Crystals that contain strontium: density and effective electron mass

Calculated values (PBEsol, VASP 6.6.1) of the density and effective electron mass for 11 crystals that contain strontium follow. Unlike the other columns, the mean atomic mass needs no calculation beyond the formula.

```
crystal           structure  density (g/cm³)  mean atomic mass (u)  electron mass (mₑ)
SrSc2ZrO6             I-42m            4.926                 36.48               5.958
Sr2ZrTiO6              Amm2            5.243                 41.03               0.638
SrCaLi4Nb4O14          Amm2            4.510                 31.29               0.553
BaSrScTaO6         P4_2/mmc            6.713                 54.69               0.536
Sr2CaTi3O9           P4/mmm            4.770                 33.53               0.535
Sr3Hf2SnO9            P-3m1            7.173                 58.84               0.377
BaSrCd2As4O14            P1            5.178                 44.25               0.368
SrGa2Se4               Cccm            4.928                 77.56               0.337
NaSrSb         half-Heusler            3.562                 77.46               0.175
Ba2SrSn3O9           P4/mmm            6.904                 57.49               0.173
Sr3AsN                 Pnma            4.530                 70.36               0.131
```

Of all entries, Sr3Hf2SnO9 has the highest density, at 7.173 g/cm³, and NaSrSb the lowest, at 3.562 g/cm³. Knowing the mean atomic mass of a crystal in this table says little about its density. The 8 crystals that contain oxygen have a mean density of 5.677 g/cm³, the others one of 4.340 g/cm³.